### Computed maximum atomic spin moment and gap between filled and empty levels, vanadium-doped crystals

The data set covers 14 vanadium-doped crystals. Their maximum atomic spin moment and gap between filled and empty levels are computed values, from PBE calculations run in GPAW.

```
crystal	crystal structure	defect	max. spin moment of an atom (μB)	gap between filled and empty levels (eV)
ZnWO4	P2/c	V-doped, cell of 24 atoms	0.09	0.00
MgZnW2O8	P2	V-doped, cell of 48 atoms	0.11	0.00
NbSi2BiO8	I-4m2	V-doped, cell of 36 atoms	0.36	0.02
SnSiO4	P2	V-doped, cell of 36 atoms	0.68	0.00
HgWTeO6	P-42_1m	V-doped, cell of 36 atoms	0.75	0.05
Ge3N4	P6_3/m	V-doped, cell of 28 atoms	0.88	0.23
BaSnO3	cubic perovskite	V-doped, cell of 40 atoms	0.89	0.00
ZrHf3O8	Pmm2	V-doped, cell of 24 atoms	0.91	0.14
BaZrO3	cubic perovskite	V-doped, cell of 40 atoms	0.92	0.00
ZrTiO4	P2_1	V-doped, cell of 24 atoms	0.93	0.28
Ba2ZrSnO6	Fm-3m	V-doped, cell of 40 atoms	0.97	0.00
HfGeO4	I4_1/a	V-doped, cell of 24 atoms	1.00	0.51
Ti2Pt2SiGe	R3m	V-doped, −0.8% biaxial strain in the (0001) plane, cell of 24 atoms	1.11	0.00
Cu2ZnSnSe4	I-42m	V-doped, cell of 32 atoms	1.22	0.00
```

- Of the crystals listed, V-doped ZnWO4 has the smallest maximum atomic spin moment (0.09 μB) and V-doped Cu2ZnSnSe4 the largest (1.22 μB).
- Within this table, gap between filled and empty levels and maximum atomic spin moment show no clear relationship.
- The mean maximum atomic spin moment is 0.32 μB for the 3 crystals that contain tungsten and 0.90 μB for those that do not.